Maximum atomic spin moment and maximum gap near the Fermi level for a set of point defects in crystals that contain titanium

r2SCAN calculations performed in VASP 6.6.1 provide the maximum atomic spin moment and maximum gap near the Fermi level of the 9 point defects in crystals that contain titanium collected here.

| crystal | crystal structure | defect | max. spin moment of an atom (μB) | max. gap near the Fermi level (eV) |
|---|---|---|---|---|
| Li2TiO3 | C2/c | Li vacancy (site 2 of 2), cell of 35 atoms | 0.07 | 2.96 |
| Zr3TiO8 | I-42m | Bi-doped, cell of 24 atoms | 0.17 | 2.34 |
| Sr3Ti2O7 | I4/mmm | In-doped, cell of 48 atoms | 0.10 | 2.32 |
| PbTiO3 | P4mm | Te-doped, cell of 40 atoms | 0.26 | 2.20 |
| Hf2TiVO8 | Cm | O vacancy (next to 2 Hf and 1 V), cell of 35 atoms | 1.42 | 1.91 |
| Li2Ti6O13 | C2/m | 3.85% N | 0.50 | 1.83 |
| HfTi2VO8 | Pm | O vacancy (site 4 of 8), cell of 23 atoms | 1.72 | 1.44 |
| CaTiGeO5 | C2/c | P-doped, cell of 32 atoms | 0.34 | 1.24 |
| TiO2 | P4_2/mnm | P-doped, cell of 24 atoms | 0.38 | 1.04 |

The maximum atomic spin moment ranges from 0.07 μB for the Li vacancy in Li2TiO3 to 1.72 μB for the O vacancy in HfTi2VO8. A larger maximum atomic spin moment is, for most entries, accompanied by a smaller maximum gap near the Fermi level. Compared with P-doped CaTiGeO5, the O vacancy in Hf2TiVO8 combines a larger maximum atomic spin moment (1.42 μB versus 0.34 μB) with a larger maximum gap near the Fermi level (1.91 eV versus 1.24 eV), contrary to the tendency stated above. The tendency is also not followed by the O vacancy in HfTi2VO8 relative to P-doped TiO2. The maximum atomic spin moment is larger for the O vacancy in HfTi2VO8 (1.72 μB) than for P-doped TiO2 (0.38 μB), whereas the maximum gap near the Fermi level is larger for the O vacancy in HfTi2VO8 (1.44 eV) than for P-doped TiO2 (1.04 eV).